Results for crystals of space group P3m1: formation energy, maximum atomic spin moment, density and volume per atom

The table below lists formation energy, maximum atomic spin moment, density and volume per atom for 7 crystals of space group P3m1. All values were calculated with PBEsol in VASP.

\begin{tabular}{lrrrr}
\hline
crystal & formation energy (eV/atom) & max. spin moment of an atom (μB) & density (g/cm³) & volume per atom (Å³) \\
\hline
Co3Ni4Sn4 & -0.098 & 0.38 & 9.5 & 14.07 \\
NbCo2Cu & 0.228 & 1.64 & 9.0 & 12.59 \\
Co3Ru2W & 0.196 & 1.23 & 12.6 & 12.38 \\
CrMoCN & -0.365 & 0.92 & 8.0 & 9.05 \\
MnFe2PtGe2 & -0.130 & 3.00 & 10.7 & 13.13 \\
Co3SiGe & -0.286 & 0.78 & 7.7 & 11.97 \\
MgCoO2 & -1.645 & 2.52 & 4.2 & 11.49 \\
\hline
\end{tabular}

Co3Ru2W has the highest density in the table, at 12.6 g/cm³. MgCoO2 has the lowest, at 4.2 g/cm³. Crystals with a higher formation energy mostly have a higher density as well. An exception: NbCo2Cu has a higher formation energy than MnFe2PtGe2 (0.228 eV/atom, -0.130 eV/atom), but a lower density (9.0 g/cm³, 10.7 g/cm³).